This section reports calculated density of states near the Fermi level and work function for 11 films with (10-11) faces. All values were obtained with HSE06 as implemented in the unnamed plane-wave code. The atomic positions and cell parameters were fixed at the result of a preceding relaxation with r2SCAN.

```
crystal        crystal structure    film  DOS within 0.2 eV of the Fermi level (states/eV per atom)  work function (eV)
Ba2Sr7(10-11)              P-3m1  10.5 Å                                                      1.299                 2.5
ZrO(10-11)                 P-62m  10.4 Å                                                      0.139                 3.1
Ti6NO(10-11)               P-31c   8.0 Å                                                      0.546                 3.2
Ta2N(10-11)                P-31m  10.0 Å                                                      0.414                 3.5
Ta6Al7(10-11)               R-3m   8.7 Å                                                      0.445                 4.0
Ti(10-11)                 P6/mmm  20.5 Å                                                      0.568                 4.0
Ag(10-11)               P6_3/mmc  11.4 Å                                                      0.258                 4.2
TiB2(10-11)               P6/mmm  10.1 Å                                                      0.222                 4.6
Ir3W(10-11)             P6_3/mmc  16.1 Å                                                      0.536                 4.8
VB2(10-11)                P6/mmm   3.9 Å                                                      0.204                 4.9
Pt3Ru2(10-11)               R-3m   7.0 Å                                                      0.793                 5.2
```

Sorting the crystals by work function does not bring out any consistent trend in the density of states near the Fermi level. Of the crystals in the table, Pt3Ru2(10-11) has the largest work function at 5.2 eV, and Ba2Sr7(10-11) the smallest at 2.5 eV.